# On the density, lattice parameter a and minimum direct gap of crystals of space group P-4m2

In this table you will find 9 crystals of space group P-4m2. I computed their density, lattice parameter a and minimum direct gap with RPBE, running Quantum ESPRESSO. The mean atomic mass is taken from the formula, so it is not a calculated result like the rest of the table.

```
crystal	density (g/cm³)	a (Å)	minimum direct gap (eV)	mean atomic mass (u)
AlBN2	3.319	2.82	3.15	16.5
ScAlN2	3.265	3.29	3.01	25.0
LuTaO4	10.139	3.57	2.94	70.0
YTaO4	7.752	3.60	2.90	55.6
GaAlN2	4.562	3.18	2.65	31.2
NbAlO4	4.960	3.41	2.18	30.6
LuNbO4	7.966	3.58	2.12	55.3
MgZnO2	4.005	3.31	1.98	30.4
GaInN2	6.274	3.40	0.20	53.1
```

As a rough rule, the higher the density, the larger the lattice parameter a, with some exceptions. I would point to LuTaO4 and YTaO4 as a case that goes against this. Although LuTaO4 has the higher density (10.139 g/cm³, compared with 7.752 g/cm³), its lattice parameter a (3.57 Å) is smaller than that of YTaO4 (3.60 Å). Of the crystals in the table, YTaO4 has the largest lattice parameter a (3.60 Å) and AlBN2 the smallest (2.82 Å). Of the crystals in the table, 5 contain oxygen. Their mean lattice parameter a is 3.49 Å, against 3.17 Å for the remaining ones.